**Computed formation energy and effective electron mass of crystals of space group Pm**

Here are formation energy and effective electron mass for 10 crystals of space group Pm. The calculations used r2SCAN and were carried out in VASP. The column of mean atomic mass comes from the chemical formula alone.

| crystal | formation energy (eV/atom) | electron mass (mₑ) | mean atomic mass (u) |
|---|---|---|---|
| YAlIn2N4 | −0.86 | 0.17 | 50.2 |
| Si3CN4 | −0.52 | 0.53 | 19.0 |
| Zn6WMoN8 | −0.42 | 1.49 | 49.0 |
| Y2ScIn5N8 | −0.74 | 0.15 | 56.8 |
| Cd10Te8SeS | −0.58 | 0.10 | 112.8 |
| Mg3Zn5Te8 | −0.74 | 0.15 | 88.8 |
| Si2SnN4 | −0.70 | 0.39 | 33.0 |
| Y7InO12 | −3.58 | 0.88 | 46.5 |
| Sc3Ga3In2N8 | −0.94 | 0.23 | 42.9 |
| Al2Ga3InN6 | −0.86 | 0.20 | 38.5 |

The mean atomic masses mostly run against the effective electron masses. A crystal with a larger effective electron mass usually has a lower mean atomic mass. Zn6WMoN8 and Si2SnN4 are one exception to this. The effective electron mass of Zn6WMoN8 is larger (1.49 mₑ against 0.39 mₑ). Its mean atomic mass is higher (49.0 u against 33.0 u). Y7InO12 and Al2Ga3InN6 likewise break the pattern. The effective electron mass is larger for Y7InO12 (0.88 mₑ) than for Al2Ga3InN6 (0.20 mₑ). The mean atomic mass of Y7InO12 (46.5 u) is still higher than that of Al2Ga3InN6 (38.5 u).